## Defect formation energy and maximum shift of a host atom across point defects in crystals that contain phosphorus

VASP 6.6.1 calculations with LDA gave the defect formation energy and maximum shift of a host atom of the 7 point defects in crystals that contain phosphorus set out in the table.

| crystal | crystal structure | defect | defect formation energy (eV) | max. shift of a host atom (Å) |
|---|---|---|---|---|
| Al2AsP | P3m1 | Al vacancy (next to 3 As and 1 P), cell of 31 atoms | 4.088 | 0.172 |
| GaP | zinc blende | P-on-Ga antisite, cell of 32 atoms | 3.626 | 0.052 |
| In2SbP | P-4m2 | P-on-In antisite (next to 4 P), cell of 32 atoms | 2.014 | 0.212 |
| InBP2 | R3m | B-on-P antisite (3-fold site), cell of 28 atoms | 1.871 | 0.378 |
| AlB3As2P2 | R3m | Al-on-As antisite (4-fold site), cell of 32 atoms | 1.698 | 0.080 |
| PdPTe | Cm | Te vacancy, cell of 23 atoms | 1.512 | 0.226 |
| In5SbAs2P2 | R3m | P-on-As antisite (site 2 of 2), cell of 30 atoms | 0.009 | 0.064 |

As far as this table goes, knowing the defect formation energy of a crystal tells one little about its maximum shift of a host atom. Defect formation energy runs from 0.009 eV for the P-on-As antisite in In5SbAs2P2 up to 4.088 eV for the Al vacancy in Al2AsP. The 3 crystals that contain indium have a mean defect formation energy of 1.298 eV, against 2.731 eV for the others.

The energies listed are for neutral defects, referenced to the pure elements for the atoms added or removed.